The shear modulus, bulk modulus and mean nearest-neighbour distance shown here for 20 crystals that contain silicon are calculated values. The unnamed code was used, with PBE as the method.

```
crystal	structure	shear modulus (GPa)	bulk modulus (GPa)	mean nearest-neighbour distance (Å)
Si5GeN8	Pm	111.1	223	1.75
Si2GeSn3C6	Cm	110.8	152	1.98
Mg2SiGeO6	R3	103.1	175	1.87
HfTiSi2O8	I-4m2	101.7	210	1.71
VCo2Si	Heusler	92.5	221	2.46
ZrTiSi2Ge2	F222	92.1	122	2.65
ZnSiN2	P3m1	91.8	167	1.79
Si2N2O	Imm2	88.3	122	1.68
Si2GeC	Pmn2_1	84.2	110	2.03
Zr2Ni2PtRuSi4	C222	84.1	179	2.45
Si3C	P-4m2	74.8	122	2.07
HfPtSi	half-Heusler	64.4	161	2.64
Y2Si2O7	P2_1/m	58.8	105	1.74
Si3Ge2	Imm2	57.0	77	2.40
HfVSi2	Pmmm	56.9	138	2.63
Si14GePb	P-42m	54.1	79	2.40
LaSiGe	I-4m2	25.0	68	2.71
SnSiO4	C222_1	17.4	13	1.69
Cu2SiO3	Cmc2_1	17.0	55	1.72
ZnHgSiTe4	I-4	14.0	25	2.62
```

The mean nearest-neighbour distance cannot be told from the shear modulus here, since no clear relation between the two is found. Although the shear modulus is nearly the same for ZrTiSi2Ge2 (92.1 GPa) and ZnSiN2 (91.8 GPa), their mean nearest-neighbour distance is not: 2.65 Å for ZrTiSi2Ge2, 1.79 Å for ZnSiN2.